Calculated band gaps for crystals of space group Cm that contain oxygen

Here we list band gaps for 8 crystals of space group Cm that contain oxygen. The calculations used PBE and were run in GPAW. Structure relaxation was done with LDA prior to the calculations listed here. Note on mean atomic mass: it is derived from the formula alone. With PBE, calculated band gaps tend to be smaller than measured gaps.

```
crystal      band gap (eV)  mean atomic mass (u)
Sc2GaPO7              4.69                    28
Na4SiGeO6             3.69                    24
VCd2AsO7              2.90                    42
BaSrTi2O6             2.00                    42
Ga2Cd3SnO8            0.64                    52
GaInCd3GeO8           0.54                    52
In2Cd3GeO8            0.41                    55
In2Cd3SnO8            0.26                    58
```

The band gap is largest for Sc2GaPO7 and smallest for In2Cd3SnO8. The values are 4.69 eV and 0.26 eV. As a rule of thumb, a larger band gap comes with a lower mean atomic mass in this table. Some crystals do not follow it. Compare Sc2GaPO7 and Na4SiGeO6. Sc2GaPO7 has the larger band gap, 4.69 eV against 3.69 eV. But its mean atomic mass is higher, 28 u against 24 u. For the 5 crystals that contain cadmium, the band gap averages 0.95 eV. For the remaining crystals it averages 3.46 eV.